# Maximum gap near the Fermi level and defect formation energy of gallium vacancies in crystals that contain sulfur

This table gives maximum gap near the Fermi level and defect formation energy for 6 gallium vacancies in crystals that contain sulfur. Calculations done in VASP 6.6.1 at the PBEsol level.

| crystal | crystal structure | defect | max. gap near the Fermi level (eV) | defect formation energy (eV) |
|---|---|---|---|---|
| AgGaS2 | I-42d | Ga vacancy, cell of 31 atoms | 0.96 | 4.30 |
| GaS | – | Ga vacancy, sheet, cell of 35 atoms | 2.02 | 1.75 |
| Ga8Se5S3 | – | Ga vacancy (site 1 of 8), sheet, cell of 31 atoms | 1.62 | 2.61 |
| MnGa2S4 | I-4 | Ga vacancy (site 2 of 2), cell of 34 atoms | 0.22 | 3.77 |
| AlGa5Se3S3 | – | Ga vacancy (next to 1 Al, 2 S and 1 Se), sheet, cell of 35 atoms | 1.76 | 2.32 |
| Ga4TeSeS2 | – | Ga vacancy (next to 1 Ga, 2 S and 1 Se), sheet, cell of 31 atoms | 1.45 | 2.62 |

- The Ga vacancy in GaS has the largest maximum gap near the Fermi level in the table, 2.02 eV. The Ga vacancy in MnGa2S4 has the smallest, 0.22 eV.
- Where the maximum gap near the Fermi level is larger, the defect formation energy is mostly lower.
- Compare the Ga vacancy in AgGaS2 and the Ga vacancy in MnGa2S4. The Ga vacancy in AgGaS2 has the larger maximum gap near the Fermi level, 0.96 eV against 0.22 eV. But its defect formation energy is higher, 4.30 eV against 3.77 eV.

Defects: neutral. Energies: atoms exchanged with the pure elements.